# Calculated distance to the site's neighbours, change in volume per atom and maximum gap near the Fermi level of point defects in crystals that contain sulfur

This table gives calculated distance to the site's neighbours, change in volume per atom and maximum gap near the Fermi level for 14 point defects in crystals that contain sulfur. The method is PBE+D3(BJ), and the program is GPAW.

| crystal | crystal structure | defect | mean distance to neighbours (Å) | change in volume (%) | max. gap near the Fermi level (eV) |
|---|---|---|---|---|---|
| HfSnSeS3 | P3m1 | As-doped, cell of 24 atoms | 2.66 | -1.1 | 0.25 |
| MoS2 | P6_3/mmc | P-doped, +1.5% biaxial strain in the (0001) plane, cell of 24 atoms | 2.42 | -1.8 | 0.27 |
| HfSnSe3S | P3m1 | 8.33% Br | 2.80 | -0.1 | 0.37 |
| W3MoSe4S4 | P3m1 | Bi-doped, cell of 36 atoms | 2.89 | 2.1 | 0.38 |
| WMoS4 | P-3m1 | 4.17% Cl | 2.51 | -0.3 | 0.43 |
| W2SeS3 | P3m1 | 8.33% P | 2.41 | -0.6 | 0.44 |
| WS2 | P6_3/mmc | 6.25% Br, +2.4% biaxial strain in the (0001) plane | 2.65 | 0.8 | 0.49 |
| Hf2TiS6 | C2/m | Bi-doped, cell of 36 atoms | 2.74 | 2.3 | 0.52 |
| WSeS | P-6m2 | Mo-doped, cell of 36 atoms | 2.52 | -0.1 | 0.53 |
| Mo3SeS5 | Cm | 6.67% Cl | 2.49 | -0.1 | 0.66 |
| SnSeS | P3m1 | Br-doped, cell of 27 atoms | 2.89 | 2.2 | 0.77 |
| HfS2 | CdI2 type | Zr-doped, cell of 27 atoms | 2.55 | 0.0 | 0.82 |
| GaInS2 | R3m | Pb-doped, cell of 28 atoms | 3.00 | 3.3 | 0.84 |
| Al4Se3S | R3m | Ga-doped, cell of 32 atoms | 2.49 | 0.0 | 1.14 |

As a rule, though not without exceptions, a larger distance to the site's neighbours goes with a larger change in volume per atom in this table. Compare As-doped HfSnSeS3 with Ga-doped Al4Se3S: a larger distance to the site's neighbours for As-doped HfSnSeS3 (2.66 Å against 2.49 Å) comes with a smaller change in volume per atom (-1.1 % against 0.0 %). Averaged over the 3 crystals that contain tin, the distance to the site's neighbours is 2.78 Å. For the remaining crystals it is 2.61 Å. The largest distance to the site's neighbours belongs to Pb-doped GaInS2 (3.00 Å), the smallest distance to the site's neighbours to W2SeS3 with 8.33% P (2.41 Å).